## Computed minimum optical phonon frequency, maximum zone-centre phonon frequency without LO shift and mean nearest-neighbour distance for crystals of two elements

The minimum optical phonon frequency, maximum zone-centre phonon frequency without LO shift and mean nearest-neighbour distance of the 16 crystals of two elements in the following table are calculated values, obtained with PET-OMat-S as implemented in UPET.

| crystal | structure | min. optical phonon at Γ (cm⁻¹) | max. phonon at Γ, no LO shift (cm⁻¹) | mean nearest-neighbour distance (Å) |
|---|---|---|---|---|
| TiO2 | P3_221 | 33 | 965 | 1.8232 |
| As3N5 | Imm2 | 135 | 918 | 1.8424 |
| Ni4N | P-43m | 106 | 679 | 1.7433 |
| Ta5P6 | P6_3/mcm | -34 | 406 | 2.5110 |
| Ni5S8 | C2/m | 118 | 359 | 2.2641 |
| Al2Cu | P-3m1 | 105 | 339 | 2.5744 |
| V2Se5 | Pbam | 24 | 302 | 2.3874 |
| PtRu4 | P-3m1 | 31 | 261 | 2.6546 |
| CoCu3 | Pmm2 | 107 | 260 | 2.4932 |
| RhRu9 | P-6m2 | 51 | 253 | 2.6511 |
| Cu3Rh | Cmme | -87 | 248 | 2.5052 |
| Cu2Ir | I4/mmm | 129 | 237 | 2.5825 |
| CuRh3 | Pmmm | 124 | 235 | 2.6541 |
| Co3Au5 | P4mm | 28 | 233 | 2.6521 |
| AlPd7 | Fm-3m | 45 | 231 | 2.7728 |
| TiGa12 | Im-3 | 46 | 203 | 2.8193 |

In general, a larger mean nearest-neighbour distance goes along with a lower maximum zone-centre phonon frequency without LO shift in this set. PtRu4 and Cu2Ir go against this: PtRu4 has the larger mean nearest-neighbour distance of the two (2.6546 Å against 2.5825 Å), yet its maximum zone-centre phonon frequency without LO shift is higher (261 cm⁻¹ against 237 cm⁻¹). The mean nearest-neighbour distance ranges from 1.7433 Å for Ni4N up to 2.8193 Å for TiGa12.

Any phonon frequency below zero in this table is an imaginary one, and it follows that the structure in question is not stable in its present form.